We start from 13 crystals of space group R3m that contain oxygen. For each of them the table gives the maximum zone-centre phonon frequency without LO shift and density, calculated at the r2SCAN level with the unnamed plane-wave code.

| crystal | max. phonon at Γ, no LO shift (cm⁻¹) | density (g/cm³) |
|---|---|---|
| HgSnCO | 599.67 | 8.656 |
| ZnAlInO4 | 695.01 | 5.756 |
| LiHO | 3697.68 | 1.744 |
| GaInGeO4 | 707.38 | 5.756 |
| Lu2O3 | 604.91 | 9.325 |
| ZnCdO2 | 577.01 | 6.271 |
| CdO | 453.23 | 6.546 |
| Ga2O3 | 720.42 | 6.109 |
| Zn3AlInO6 | 697.16 | 5.729 |
| BaMgTi2O6 | 836.14 | 4.683 |
| ZnO | 557.77 | 5.723 |
| HgO | 286.60 | 10.387 |
| In2O3 | 612.06 | 6.868 |

The maximum zone-centre phonon frequency without LO shift ranges from 286.60 cm⁻¹ for HgO to 3697.68 cm⁻¹ for LiHO. Compare the maximum zone-centre phonon frequency without LO shift with the density: where the first is higher, the second is usually lower. Compare Ga2O3 with ZnO. Although Ga2O3 has the higher maximum zone-centre phonon frequency without LO shift of the two (720.42 cm⁻¹ against 557.77 cm⁻¹), its density of 6.109 g/cm³ is higher than the 5.723 g/cm³ of ZnO. Along ZnO 557.77 cm⁻¹, CdO 453.23 cm⁻¹, HgO 286.60 cm⁻¹, where a single element is replaced by the next one down its group, the maximum zone-centre phonon frequency without LO shift decreases steadily.